The table lists the volume per atom and lattice parameter c of 6 crystals of space group P3m1 that contain chlorine, calculated at the AM05 level with SIESTA. Unlike the other columns, the mean atomic mass is determined by the formula alone and not by the calculations.

```
crystal	mean atomic mass (u)	volume per atom (Å³)	c (Å)
Mn2NCl	40	12.5	5.87
CuAgCl2	61	22.4	6.85
Zn2NCl	45	16.1	6.40
Co2NCl	42	12.2	5.85
Ni2NCl	42	12.7	5.89
Cu2NCl	44	14.2	6.22
```

The lattice parameter c ranges from 5.85 Å for Co2NCl to 6.85 Å for CuAgCl2. Ordering the crystals by volume per atom yields exactly the same sequence as ordering them by lattice parameter c, without exception.